**Computed minimum direct gaps of selected crystals that contain nitrogen**

The table lists the minimum direct gaps of 7 crystals that contain nitrogen, calculated with vdW-DF in SIESTA. Before these calculations, each structure was relaxed with rev-vdW-DF2. The mean atomic mass requires no calculation beyond the formula.

| crystal | minimum direct gap (eV) | mean atomic mass (u) |
|---|---|---|
| AlGa3B2N6 (Amm2) | 2.38 | 28 |
| Sc3AlB2N6 (Amm2) | 0.71 | 22 |
| AlB2N3 (Cmcm) | 3.06 | 15 |
| AlIn3B2N6 (Amm2) | 0.24 | 40 |
| BN (P6_3/mmc) | 3.63 | 12 |
| AlB3N4 (Pmm2) | 2.91 | 14 |
| Li4NCl (P-6m2) | 1.26 | 13 |

In most cases, the mean atomic mass is lower where the minimum direct gap is larger. AlB2N3 runs against this: its minimum direct gap is larger than that of Li4NCl (3.06 eV against 1.26 eV), yet its mean atomic mass is higher (15 u against 13 u).